### Volume per atom, density and minimum direct gap for crystals that contain zinc

We calculated the volume per atom, density and minimum direct gap of 8 crystals that contain zinc with RPBE+D3, using VASP. The values are collected below.

```
crystal	structure	volume per atom (Å³)	density (g/cm³)	minimum direct gap (eV)
ZnCdSn2O6	R3	12.728	6.670	1.3
MgZn2CdTe4	Pm	31.751	5.085	1.1
MgZn2CdSe4	Pm	25.221	4.801	1.3
MgZn2O3	I-4m2	12.414	4.527	1.5
Mg3ZnO4	R-3m	9.736	4.313	3.2
Mg3ZnO4	Cmmm	9.738	4.312	3.3
Mg3ZnO4	P4/mmm	9.749	4.307	3.4
Mg3ZnO4	Pm-3m	9.753	4.305	3.3
```

Across the table the volume per atom ranges from 9.736 Å³ for Mg3ZnO4 (R-3m) to 31.751 Å³ for MgZn2CdTe4. Sorting by minimum direct gap roughly reverses the order by volume per atom: a larger minimum direct gap mostly goes with a smaller volume per atom. Compare Mg3ZnO4 (P4/mmm) and Mg3ZnO4 (R-3m): the minimum direct gap of Mg3ZnO4 (P4/mmm) is larger (3.4 eV against 3.2 eV), while its volume per atom of 9.749 Å³ is larger than the 9.736 Å³ of Mg3ZnO4 (R-3m).